### Overview of minimum direct gaps for crystals that contain tungsten

Below are 8 crystals that contain tungsten with their minimum direct gaps, as calculated in GPAW 26.7.0 with PW91. The crystal structures had been relaxed with PBE before these calculations. The mean atomic mass column is taken from the formula rather than from the calculations.

```
crystal         mean atomic mass (u)  minimum direct gap (eV)
WSe3 (P4/ncc)                 105.19                    0.597
WSBr (F-43m)                   98.60                    0.947
WO3 (P4/ncc)                   57.96                    0.774
HfAg2WS6 (R3)                  77.04                    0.592
WSnO5 (Pm)                     54.65                    1.049
GaCuW2O8 (P2)                  52.41                    0.530
BaWO4 (I4_1/a)                 64.19                    4.624
WS3 (P4/ncc)                   70.00                    0.935
```

In this table the minimum direct gap and the mean atomic mass do not seem to be related in any clear way. Here is a series where one element moves down its group: WO3 0.774 eV, WS3 0.935 eV, WSe3 0.597 eV. The minimum direct gap goes up at some steps and down at others.